Data on crystals that contain hafnium: volume per atom, formation energy and density

The volume per atom, formation energy and density of the 19 crystals that contain hafnium in the following table are calculated values, obtained with rev-vdW-DF2 as implemented in CP2K 2026.2. The column of mean atomic masses is taken from the formulas and does not come from the calculations. Some of the crystals considered here exist only on paper, and calculations of this kind cannot tell whether all of them can be made.

| crystal | structure | volume per atom (Å³) | formation energy (eV/atom) | mean atomic mass (u) | density (g/cm³) |
|---|---|---|---|---|---|
| Hf2Ta3 | C2/m | 19.5 | 0.11 | 180 | 15.3 |
| Hf4Ta3C7 | C2/m | 11.7 | -1.03 | 96 | 13.5 |
| Hf4NbN5 | R-3m | 11.4 | -1.91 | 88 | 12.8 |
| Sc2Hf2CuAg3 | I4mm | 19.1 | -0.14 | 104 | 9.1 |
| Sc2Hf2Cu3Ag | I4mm | 17.6 | -0.19 | 93 | 8.8 |
| ZrHf2Ti3N6 | Cm | 10.8 | -1.99 | 56 | 8.7 |
| HfPtTe4 | P2/m | 29.5 | -0.48 | 147 | 8.3 |
| Hf3WTe8 | Imm2 | 29.7 | -0.50 | 145 | 8.1 |
| HfTaSe4 | P2/m | 23.4 | -1.10 | 113 | 8.0 |
| Hf3WSe8 | Pmm2 | 24.0 | -0.97 | 113 | 7.8 |
| HfPtSe3S | P3m1 | 23.1 | -0.97 | 107 | 7.7 |
| HfTiC2 | R3m | 14.5 | -0.34 | 63 | 7.2 |
| Hf2Se3S | P-3m1 | 24.5 | -1.49 | 104 | 7.1 |
| HfSiGe4N8 | C2/m | 10.6 | -0.46 | 44 | 6.8 |
| HfTi3Si2Ge2 | Pm | 16.2 | -0.67 | 65 | 6.7 |
| HfTiTe2Se2 | P3m1 | 26.5 | -1.09 | 107 | 6.7 |
| Hf3SeS5 | P31m | 22.1 | -1.74 | 86 | 6.5 |
| HfTiSe2S2 | Pm | 22.2 | -1.46 | 75 | 5.6 |
| Zr4Hf3SnS16 | C2/m | 22.1 | -1.61 | 64 | 4.8 |

At one end of the range stands Hf3WTe8, whose volume per atom of 29.7 Å³ is the largest in the table, and at the other end HfSiGe4N8, with 10.6 Å³. There is a general tendency for the volume per atom to be larger in crystals whose mean atomic mass is higher. This is not without exceptions. Hf2Ta3, whose mean atomic mass of 180 u is higher than that of Hf2Se3S (104 u), has a volume per atom of 19.5 Å³, which is smaller than the 24.5 Å³ of Hf2Se3S. For the 3 crystals that contain nitrogen, the mean volume per atom comes to 10.9 Å³, and for the others to 21.6 Å³.